### Computed maximum shift of a host atom, outward shift of the neighbours, density of states near the Fermi level and defect formation energy of selected point defects in crystals that contain palladium

For 14 point defects in crystals that contain palladium, the table lists maximum shift of a host atom, outward shift of the neighbours, density of states near the Fermi level and defect formation energy as calculated at the r2SCAN level in VASP 6.6.1.

| crystal | crystal structure | defect | max. shift of a host atom (Å) | mean outward shift of neighbours (Å) | DOS within 0.4 eV of the Fermi level (states/eV per atom) | defect formation energy (eV) |
|---|---|---|---|---|---|---|
| PdSe | NiAs type | Pd vacancy, cell of 35 atoms | 0.1 | -0.032 | 0.549 | -0.239 |
| Ag6AuPd | P4/mmm | Pd-on-Au antisite, cell of 32 atoms | 0.0 | -0.020 | 0.248 | -0.072 |
| LaAl3Pd2 | P6/mmm | Pd-on-Al antisite, cell of 36 atoms | 0.1 | 0.021 | 0.488 | 0.069 |
| CaPd2As2 | I4/mmm | Pd vacancy, cell of 24 atoms | 0.1 | -0.105 | 0.409 | 0.581 |
| Pd2As | P-62m | As vacancy (site 2 of 2), cell of 26 atoms | 0.2 | -0.075 | 0.409 | 0.581 |
| TiPd5Si | P4/mmm | Ti-on-Pd antisite (12-fold site), cell of 28 atoms | 0.1 | 0.006 | 0.457 | 1.164 |
| Pd | P6_3/mmc | Pd vacancy (site 2 of 2), cell of 35 atoms | 0.1 | -0.051 | 1.739 | 1.224 |
| SrPd2AsP | I4mm | P vacancy, cell of 24 atoms | 0.5 | 0.398 | 0.415 | 1.502 |
| LiPd2Sn | Heusler | Sn-on-Li antisite, cell of 32 atoms | 0.1 | -0.016 | 0.367 | 1.504 |
| PdSi | Pnma | Si-on-Pd antisite, cell of 32 atoms | 0.1 | 0.029 | 0.305 | 2.015 |
| MgPd5P | P4/mmm | Mg-on-P antisite, cell of 28 atoms | 0.1 | 0.088 | 0.438 | 2.274 |
| YAlPd | P-62m | Pd vacancy (next to 3 Al and 6 Y), cell of 26 atoms | 0.1 | 0.026 | 0.641 | 2.279 |
| PdPt7Si7Ge | Pm | Ge-on-Pt antisite (site 3 of 5), cell of 32 atoms | 0.3 | 0.059 | 0.269 | 3.384 |
| CaPd3O4 | Pm-3n | Ca vacancy, cell of 31 atoms | 0.1 | 0.108 | 0.259 | 6.854 |

The P vacancy in SrPd2AsP has the largest outward shift of the neighbours in the table, at 0.398 Å, and the Pd vacancy in CaPd2As2 the smallest, at -0.105 Å. As a rule, a larger outward shift of the neighbours goes with a higher defect formation energy in this table, with some exceptions. The Pd-on-Al antisite in LaAl3Pd2 goes against this. Its outward shift of the neighbours is larger than that of the Pd vacancy in Pd (0.021 Å against -0.051 Å), yet its defect formation energy is lower (0.069 eV against 1.224 eV).